**Density of states near the Fermi level, work function and net spin moment per atom of films that contain nickel, calculated**

We calculated density of states near the Fermi level, work function and net spin moment per atom for 9 films that contain nickel. The runs used PBEsol in GPAW. Results are in the table.

```json
[
  {"crystal": "Ni2CuAg(001)", "crystal structure": "–", "film": "8 Å, Ag at the surface", "DOS within 0.2 eV of the Fermi level (states/eV per atom)": 1.2, "work function (eV)": 4.282, "net moment per atom (μB)": 0.143},
  {"crystal": "Ni3Cu2O5(001)", "crystal structure": "–", "film": "10 Å, Cu at the surface", "DOS within 0.2 eV of the Fermi level (states/eV per atom)": 0.6, "work function (eV)": 4.421, "net moment per atom (μB)": 0.288},
  {"crystal": "Ni2Cu2Ru(001)", "crystal structure": "C2/m", "film": "4.1 Å", "DOS within 0.2 eV of the Fermi level (states/eV per atom)": 1.1, "work function (eV)": 4.510, "net moment per atom (μB)": 0.287},
  {"crystal": "Cr3NiSb4(10-10)", "crystal structure": "P-3m1", "film": "10.3 Å", "DOS within 0.2 eV of the Fermi level (states/eV per atom)": 0.6, "work function (eV)": 4.753, "net moment per atom (μB)": 1.116},
  {"crystal": "Al2FeNi3(110)", "crystal structure": "–", "film": "12 Å, Fe at the surface", "DOS within 0.2 eV of the Fermi level (states/eV per atom)": 0.7, "work function (eV)": 4.828, "net moment per atom (μB)": 0.604},
  {"crystal": "NiAg(110)", "crystal structure": "CsCl type", "film": "17.0 Å", "DOS within 0.2 eV of the Fermi level (states/eV per atom)": 1.3, "work function (eV)": 4.836, "net moment per atom (μB)": 0.148},
  {"crystal": "NiPt2Ir(010)", "crystal structure": "–", "film": "8 Å, Ni at the surface", "DOS within 0.2 eV of the Fermi level (states/eV per atom)": 1.4, "work function (eV)": 5.199, "net moment per atom (μB)": 0.099},
  {"crystal": "Ni2AgAu(110)", "crystal structure": "–", "film": "8 Å, Au at the surface", "DOS within 0.2 eV of the Fermi level (states/eV per atom)": 1.4, "work function (eV)": 5.250, "net moment per atom (μB)": 0.190},
  {"crystal": "Fe2Ni3Pt3(111)", "crystal structure": "–", "film": "8 Å, Pt at the surface", "DOS within 0.2 eV of the Fermi level (states/eV per atom)": 0.8, "work function (eV)": 5.460, "net moment per atom (μB)": 1.080}
]
```

The net spin moment per atom ranges from 0.099 μB for NiPt2Ir(010) to 1.116 μB for Cr3NiSb4(10-10). In most cases, a larger net spin moment per atom goes with a lower density of states near the Fermi level. Ni2AgAu(110) and Ni2CuAg(001) do not fit. With 0.190 μB against 0.143 μB, Ni2AgAu(110) has the larger net spin moment per atom. Its density of states near the Fermi level, 1.4 states/eV per atom, is nonetheless higher than that of Ni2CuAg(001), 1.2 states/eV per atom. Ni3Cu2O5(001) (0.288 μB) and Ni2Cu2Ru(001) (0.287 μB) are close in net spin moment per atom. Their density of states near the Fermi level values, 0.6 states/eV per atom and 1.1 states/eV per atom, are well apart.